Calculated band gap and elastic constant C12 for crystals of space group R-3m

For 8 crystals of space group R-3m, the band gap and elastic constant C12 were calculated at the PBEsol level using the unnamed plane-wave code. The results are collected in the following table.

\begin{tabular}{lrr}
\hline
crystal & band gap (eV) & C12 (GPa) \\
\hline
KInSe2 & 1.13 & 29.9 \\
ZrSn3S8 & 0.55 & 22.7 \\
GaCuS2 & 0.45 & 37.1 \\
Ga4C3 & 0.21 & 108.3 \\
CuMo & 0.00 & 274.7 \\
ScZrN2 & 0.00 & 117.5 \\
TiW4 & 0.00 & 200.9 \\
Lu4Zn2CuIr & 0.00 & 66.3 \\
\hline
\end{tabular}

Crystals with a larger band gap tend to have a lower elastic constant C12. The trend does not hold for every pair. KInSe2 has the larger band gap (1.13 eV against 0.55 eV), yet its elastic constant C12 is higher than that of ZrSn3S8 (29.9 GPa against 22.7 GPa).